# Density and mean nearest-neighbour distance across crystals of space group R-3m that contain hydrogen

UPET calculations at the PET-OMat-S level gave the density and mean nearest-neighbour distance of the 14 crystals of space group R-3m that contain hydrogen listed here. The column for mean atomic mass is derived from the formula alone.

| crystal | density (g/cm³) | mean nearest-neighbour distance (Å) | mean atomic mass (u) |
|---|---|---|---|
| LaCeH6 | 5.63 | 2.3590 | 36 |
| LaGdH6 | 6.30 | 2.2951 | 38 |
| Hf2HC | 12.53 | 2.2845 | 92 |
| HfPbH6 | 8.99 | 2.0138 | 49 |
| SrHfH6 | 6.66 | 2.0080 | 34 |
| ZrVH4 | 5.18 | 1.8868 | 24 |
| ZrHfV2H8 | 6.82 | 1.8830 | 32 |
| HfVH4 | 8.51 | 1.8814 | 39 |
| Ni2H | 8.36 | 1.8249 | 39 |
| AlGa3H12 | 2.07 | 1.7479 | 16 |
| NaAsH6 | 2.22 | 1.7370 | 13 |
| Al3GaH12 | 1.42 | 1.7314 | 10 |
| NaPH6 | 1.39 | 1.6247 | 8 |
| LiHF2 | 2.17 | 1.3722 | 11 |

Where the mean nearest-neighbour distance is larger, the mean atomic mass is mostly higher as well. SrHfH6 runs against this: its mean nearest-neighbour distance is larger than that of Ni2H (2.0080 Å against 1.8249 Å), but its mean atomic mass is lower (34 u against 39 u). LaCeH6 has the largest mean nearest-neighbour distance in the table (2.3590 Å), and LiHF2 has the smallest (1.3722 Å). LaGdH6 (2.2951 Å) and Hf2HC (2.2845 Å) nearly match in mean nearest-neighbour distance. In mean atomic mass they differ clearly, 38 u against 92 u.